For 11 crystals that contain indium, the table gives the elastic constant C12, elastic constant C13, density and elastic constant C33 as calculated in UPET at the PET-OMat-S level.

```
crystal      structure  C12 (GPa)  C13 (GPa)  density (g/cm³)  C33 (GPa)
In2Rh           P4/mmm      30.91      66.90              8.5     154.33
In5C3N          P6_3mc      77.02      52.49              6.7     144.33
In2Cu2Bi          P3m1      57.31      47.96              8.6      73.04
InAg2BiSb2         R3m      44.08      42.56              7.9      51.09
In4Cu3          I4/mmm      67.17      33.15              7.7      83.65
Al2In5Sb2N5        R3m      53.06      28.60              5.9      73.09
In3As2P           P3m1      32.41      26.98              5.1     101.08
In6SbAs4P         P3m1      30.67      25.68              5.2      90.30
Mg10InPb         P-62m      26.89      25.18              3.3      49.23
In4Sb3P           P3m1      30.25      20.17              5.2      82.60
LiInS2             R3m      29.65      14.34              3.3      45.30
```

There is a tendency for the density to be higher when the elastic constant C13 is higher. In5C3N and InAg2BiSb2 run counter to this tendency. The elastic constant C13 of In5C3N (52.49 GPa) exceeds that of InAg2BiSb2 (42.56 GPa), whereas the density of In5C3N (6.7 g/cm³) is lower than that of InAg2BiSb2 (7.9 g/cm³).